VASP was used to calculate the distance to the site's neighbours, maximum gap near the Fermi level and change in volume per atom of 15 point defects in crystals that contain germanium with r2SCAN, and the results were entered in the table.

```
crystal     crystal structure                      defect  mean distance to neighbours (Å)  max. gap near the Fermi level (eV)  change in volume (%)
SiGe3O8                   R-3  Al-doped, cell of 24 atoms                            1.940                               2.668                 −0.25
Mg2Ge            antifluorite  Sn-doped, cell of 24 atoms                            2.836                               0.274                  2.47
Si3Ge5                   Pmm2  Ga-doped, cell of 32 atoms                            2.427                               0.651                 −0.02
Si13Ge3                   R3m  As-doped, cell of 32 atoms                            2.445                               0.319                 −0.20
Si3Ge3N8                   R3  Sb-doped, cell of 28 atoms                            2.055                               1.409                  3.45
Sc2SiGeO7                  Cm                     4.76% N                            1.728                               2.389                  0.79
Si3Ge                   P-3m1  Sn-doped, cell of 32 atoms                            2.517                               0.452                  1.59
Si9Ge                     I-4   B-doped, cell of 30 atoms                            2.067                               0.662                 −3.01
Ge2TeSe                    Cm                    12.5% As                            2.839                               0.435                 −2.49
SiGeN2O                  P2_1                      25% As                            2.337                               1.900                  4.29
SiGe                    P-6m2                     4.17% P                            2.370                               0.439                 −0.53
Si5Ge7                     R3   P-doped, cell of 24 atoms                            2.383                               0.350                 −0.08
SiGe2Sn3N8               Imm2  Al-doped, cell of 28 atoms                            2.061                               1.559                 −0.37
TiGeO4                   Cmmm  Pd-doped, cell of 24 atoms                            1.983                               1.234                  1.62
Si4Ge                      Cm  Mg-doped, cell of 30 atoms                            2.569                               0.517                  1.84
```

A larger distance to the site's neighbours mostly went together with a smaller maximum gap near the Fermi level. The tendency did not hold for Mg-doped Si4Ge and P-doped Si5Ge7. With a larger distance to the site's neighbours (2.569 Å against 2.383 Å), Mg-doped Si4Ge nevertheless had the larger maximum gap near the Fermi level of the two (0.517 eV against 0.350 eV). The largest maximum gap near the Fermi level was calculated for Al-doped SiGe3O8, at 2.668 eV, and the smallest maximum gap near the Fermi level for Sn-doped Mg2Ge, at 0.274 eV.